The table below contains 12 point defects in crystals that contain cobalt, together with their distance to the site's neighbours and density of states near the Fermi level as calculated in the unnamed plane-wave code with PBEsol.

| crystal | crystal structure | defect | mean distance to neighbours (Å) | DOS within 0.4 eV of the Fermi level (states/eV per atom) |
|---|---|---|---|---|
| ZrCo2Si2 | I4/mmm | V-doped, cell of 25 atoms | 2.9230 | 0.607 |
| Ti2Al3Co3 | R3m | 8.33% Cd | 2.8469 | 0.966 |
| Fe4CoNi2Pt | P4/mmm | Ga-doped, cell of 32 atoms | 2.6115 | 0.899 |
| Co2NiMo2 | I4/mmm | Ga-doped, cell of 25 atoms | 2.5983 | 1.147 |
| Al3CoNi2 | P-3m1 | 8.33% Au | 2.5914 | 0.570 |
| VCo2WSi2 | Pmc2_1 | 12.5% Ni | 2.5718 | 0.703 |
| TaNbCo3Cu3 | P-6m2 | 16.7% Mn | 2.5618 | 0.692 |
| CoNi3Si8 | Cmmm | 6.25% Ge | 2.5551 | 0.217 |
| MnCoGe2 | P6/mmm | Ir-doped, cell of 36 atoms | 2.5459 | 0.652 |
| FeCo5 | Cm | 10% Ru | 2.4958 | 1.337 |
| FeCo3 | P4/mmm | Ru-doped, cell of 32 atoms | 2.4880 | 1.275 |
| MgCo3O4 | P2/m | Ni-doped, cell of 32 atoms | 2.0645 | 0.701 |

The distance to the site's neighbours and the density of states near the Fermi level show no clear relation in this table. Separating the 3 crystals that contain iron from the rest gives a mean density of states near the Fermi level of 1.170 states/eV per atom for the former and 0.695 states/eV per atom for the latter.